The table lists the change in volume per atom, density of states near the Fermi level and distance to the site's neighbours of 14 point defects in crystals that contain nitrogen, calculated with PBE in SIESTA.

```
crystal,crystal structure,defect,change in volume (%),DOS within 0.4 eV of the Fermi level (states/eV per atom),mean distance to neighbours (Å)
SrN2,I4/mmm,"C-doped, cell of 24 atoms",1.3,0.524,1.234
TiN,rock salt,25% O,0.5,0.491,2.131
Hf4N3,I4/mmm,6.67% P,3.1,0.451,2.442
Nb2N,P-31m,16.7% B,1.9,0.419,2.227
Zr2Hf2TiN5,R-3m,20% B,3.9,0.409,2.344
NaScI2N2,P4/mbm,25% S,-6.5,0.406,2.651
Ti2NbCN2,Immm,10% P,3.7,0.392,2.359
HfTi2CN2,P3m1,"12.5% Nb, +1% biaxial strain in the (0001) plane",0.4,0.353,2.210
Ca2N,R-3m,14.3% C,2.4,0.352,2.483
Cu2NF,P-4m2,12.5% C,-0.4,0.350,1.901
TaNb4N5,Amm2,12.5% Zr,1.2,0.227,2.282
GaInAsN,Pmm2,"25% Si, −2% biaxial strain in the (100) plane",-2.6,0.180,2.433
Ga3PN2,P6_3mc,25% C,0.4,0.133,2.024
AlGa5P2N4,P3m1,8.33% O,1.5,0.088,2.138
```

The distance to the site's neighbours ranges from 1.234 Å for C-doped SrN2 to 2.651 Å for NaScI2N2 with 25% S. Within this set, knowing the distance to the site's neighbours of a crystal says little about its change in volume per atom. With nearly equal distance to the site's neighbours, 2.442 Å for Hf4N3 with 6.67% P and 2.433 Å for GaInAsN with 25% Si, the two crystals still differ clearly in change in volume per atom, 3.1 % compared with -2.6 %.